**Crystals that contain ruthenium: elastic constant C12, formation energy, longitudinal speed of sound and transverse speed of sound**

We calculated the elastic constant C12, formation energy, longitudinal speed of sound and transverse speed of sound of 6 crystals that contain ruthenium with PBE, using VASP, and the results are listed below.

```json
[
  {"crystal": "LiRu2W", "structure": "Heusler", "C12 (GPa)": 166.6, "formation energy (eV/atom)": -0.048, "longitudinal speed of sound (km/s)": 5.381, "transverse speed of sound (km/s)": 2.73},
  {"crystal": "FeRu2Sn", "structure": "Heusler", "C12 (GPa)": 157.9, "formation energy (eV/atom)": 0.003, "longitudinal speed of sound (km/s)": 5.550, "transverse speed of sound (km/s)": 2.92},
  {"crystal": "Ru2P", "structure": "antifluorite", "C12 (GPa)": 162.7, "formation energy (eV/atom)": -0.313, "longitudinal speed of sound (km/s)": 5.915, "transverse speed of sound (km/s)": 2.40},
  {"crystal": "VRuSi", "structure": "half-Heusler", "C12 (GPa)": 166.2, "formation energy (eV/atom)": -0.250, "longitudinal speed of sound (km/s)": 6.019, "transverse speed of sound (km/s)": 2.38},
  {"crystal": "TaRuN", "structure": "P4/nmm", "C12 (GPa)": 249.9, "formation energy (eV/atom)": -0.567, "longitudinal speed of sound (km/s)": 6.077, "transverse speed of sound (km/s)": 3.38},
  {"crystal": "Al3NiRu", "structure": "I4mm", "C12 (GPa)": 128.8, "formation energy (eV/atom)": -0.611, "longitudinal speed of sound (km/s)": 6.745, "transverse speed of sound (km/s)": 3.77}
]
```

The formation energy ranges from −0.611 eV/atom for Al3NiRu up to 0.003 eV/atom for FeRu2Sn. Crystals with a higher longitudinal speed of sound tend to have a lower formation energy, though not in every case. An example that breaks the pattern: FeRu2Sn (longitudinal speed of sound 5.550 km/s, formation energy 0.003 eV/atom) and LiRu2W (longitudinal speed of sound 5.381 km/s, formation energy −0.048 eV/atom). Although the longitudinal speed of sound of FeRu2Sn is higher, its formation energy is higher.